### Table of maximum gap near the Fermi level and maximum atomic spin moment for point defects in crystals that contain oxygen

The table covers 11 point defects in crystals that contain oxygen. For each one it lists the maximum gap near the Fermi level and maximum atomic spin moment, as calculated in SIESTA with LDA. Keep in mind that the structures were not relaxed with the same method: the relaxation was done with PBEsol.

```json
[
  {"crystal": "AlGaO3", "crystal structure": "R-3", "defect": "Al vacancy, cell of 39 atoms", "max. gap near the Fermi level (eV)": 3.700, "max. spin moment of an atom (μB)": 0.4},
  {"crystal": "Si2SnO6", "crystal structure": "C2", "defect": "In-doped, cell of 36 atoms", "max. gap near the Fermi level (eV)": 3.146, "max. spin moment of an atom (μB)": 0.1},
  {"crystal": "ZnAl4CdO8", "crystal structure": "Cm", "defect": "Al vacancy (site 2 of 4), cell of 27 atoms", "max. gap near the Fermi level (eV)": 2.036, "max. spin moment of an atom (μB)": 0.4},
  {"crystal": "MgZnO2", "crystal structure": "Cm", "defect": "Zn vacancy, +3% biaxial strain in the (11-20) plane, cell of 31 atoms", "max. gap near the Fermi level (eV)": 1.965, "max. spin moment of an atom (μB)": 0.3},
  {"crystal": "HfO2", "crystal structure": "P4_2/nmc", "defect": "Ta-doped, cell of 24 atoms", "max. gap near the Fermi level (eV)": 3.925, "max. spin moment of an atom (μB)": 0.6},
  {"crystal": "CaSiO3", "crystal structure": "P-1", "defect": "Ga-doped, cell of 30 atoms", "max. gap near the Fermi level (eV)": 4.559, "max. spin moment of an atom (μB)": 0.2},
  {"crystal": "GeO2", "crystal structure": "Pnnm", "defect": "N-doped, −1% biaxial strain in the (100) plane, cell of 24 atoms", "max. gap near the Fermi level (eV)": 0.786, "max. spin moment of an atom (μB)": 0.7},
  {"crystal": "Cs2NiO2", "crystal structure": "I4/mmm", "defect": "Pt-doped, cell of 25 atoms", "max. gap near the Fermi level (eV)": 0.883, "max. spin moment of an atom (μB)": 1.1},
  {"crystal": "CaMgC2O6", "crystal structure": "R-3", "defect": "Mg vacancy, cell of 39 atoms", "max. gap near the Fermi level (eV)": 4.947, "max. spin moment of an atom (μB)": 0.1},
  {"crystal": "ZrHfO4", "crystal structure": "P-42_1m", "defect": "Hf vacancy, cell of 23 atoms", "max. gap near the Fermi level (eV)": 3.117, "max. spin moment of an atom (μB)": 0.9},
  {"crystal": "V2CrAuO7", "crystal structure": "C2", "defect": "O vacancy (next to 1 Au, 1 Cr and 1 V), cell of 32 atoms", "max. gap near the Fermi level (eV)": 0.475, "max. spin moment of an atom (μB)": 2.5}
]
```

If we sort the table by maximum gap near the Fermi level, the Mg vacancy in CaMgC2O6 comes out on top with 4.947 eV and the O vacancy in V2CrAuO7 at the bottom with 0.475 eV. Here maximum gap near the Fermi level and maximum atomic spin moment tend to go in opposite directions: where the maximum gap near the Fermi level is larger, the maximum atomic spin moment is mostly smaller. Ta-doped HfO2 and the Zn vacancy in MgZnO2 run against this: Ta-doped HfO2 has the larger maximum gap near the Fermi level (3.925 eV against 1.965 eV), yet its maximum atomic spin moment is larger (0.6 μB against 0.3 μB).